Here we have 11 crystals that contain gallium, and the table gives their band gaps as we calculate them with LDA in CP2K. We take the crystal structures as relaxed beforehand with r2SCAN, and compute everything here on top of them. We don't compute the mean atomic mass. It follows directly from the chemical formula. Keep in mind that LDA usually underestimates band gaps compared with measurements.

```
crystal,band gap (eV),mean atomic mass (u)
GaCuSeO (P3m1),0.0,57.1
GaIn2Sb3 (Cc),0.0,110.8
GaIn (Cmmm),0.0,92.3
GaSb (zinc blende),0.0,95.7
Ga2TeS (Fmmm),0.0,74.8
GaAgO2 (R-3m),0.5,52.4
Al3GaSbAs3 (Pm),0.7,62.1
ScGaCu2O4 (P-3m1),0.9,38.2
Y2Sc2Ga2InN7 (Imm2),1.0,44.3
Al2Ga3P5 (Imm2),1.5,41.8
Al5Ga3N8 (P1),3.4,28.5
```

The table shows a clear tendency. Crystals whose band gap is larger mostly have a mean atomic mass that is lower. Take Al3GaSbAs3 and GaCuSeO. The band gap of Al3GaSbAs3 is larger, 0.7 eV against 0.0 eV, but its mean atomic mass, 62.1 u, is higher than that of GaCuSeO, 57.1 u.